## Bismuth vacancies in crystals that contain oxygen: maximum atomic spin moment and outward shift of the neighbours

The table lists the maximum atomic spin moment and outward shift of the neighbours of 7 bismuth vacancies in crystals that contain oxygen, calculated with PBE in VASP 6.6.1.

| crystal | crystal structure | defect | max. spin moment of an atom (μB) | mean outward shift of neighbours (Å) |
|---|---|---|---|---|
| Sc2AlBiO6 | R3 | Bi vacancy, cell of 39 atoms | 0.144 | 0.021 |
| TiWBi2O8 | C2 | Bi vacancy (site 1 of 2), cell of 23 atoms | 0.415 | 0.213 |
| CrBiO3 | R32 | Bi vacancy, cell of 29 atoms | 2.846 | 0.097 |
| BiFeO3 | R3c | Bi vacancy, cell of 29 atoms | 3.678 | 0.248 |
| ScFe2BiO6 | R3 | Bi vacancy, cell of 39 atoms | 3.724 | 0.074 |
| ScFeBi2O6 | R3 | Bi vacancy (site 1 of 2), cell of 29 atoms | 3.893 | 0.203 |
| AlFeBi2O6 | R3 | Bi vacancy (site 1 of 2), cell of 29 atoms | 3.913 | 0.145 |

The outward shift of the neighbours ranges from 0.021 Å for the Bi vacancy in Sc2AlBiO6 to 0.248 Å for the Bi vacancy in BiFeO3. Comparing outward shift of the neighbours with maximum atomic spin moment across the table reveals no clear trend. The 3 crystals that contain scandium have a mean outward shift of the neighbours of 0.099 Å, compared with 0.176 Å for the rest.